**Films with (110) faces that contain ruthenium: density of states near the Fermi level, work function and surface energy**

The table lists the density of states near the Fermi level, work function and surface energy of 12 films with (110) faces that contain ruthenium, calculated with PBEsol in VASP 6.6.1.

```
crystal          crystal structure    film  DOS within 0.2 eV of the Fermi level (states/eV per atom)  work function (eV)  surface energy (J/m²)
RuOsB4(110)                   Pmm2   4.9 Å                                                        0.4               5.425                    2.4
Co3IrRu(110)                  I4mm   7.4 Å                                                        1.4               5.077                    3.0
NiRu(110)                   P4/mmm   9.0 Å                                                        1.5               4.970                    2.9
NiRu2Si2Ge(110)             P4/mmm   8.4 Å                                                        0.5               4.873                    1.3
AlRu(110)                CsCl type  17.0 Å                                                        0.9               4.809                    2.6
ZnIrRuSn(110)                 P4mm   8.8 Å                                                        0.8               4.799                    1.6
TiRu2W(110)                 P4/mmm   8.4 Å                                                        0.9               4.708                    2.7
Ru(110)                        fcc   5.3 Å                                                        1.4               4.698                    3.3
RuO2(110)                 I4_1/amd   4.0 Å                                                        1.3               4.626                    1.8
TiAlNiRu(110)                 P4mm   4.3 Å                                                        0.7               4.608                    2.1
NbAlRu2(110)               Heusler   8.7 Å                                                        0.6               4.579                    2.8
ZrRu(110)                CsCl type  13.7 Å                                                        0.6               4.216                    2.3
```

The work function ranges from 4.216 eV for ZrRu(110) to 5.425 eV for RuOsB4(110). Across these crystals, surface energy and work function do not follow each other in any clear way.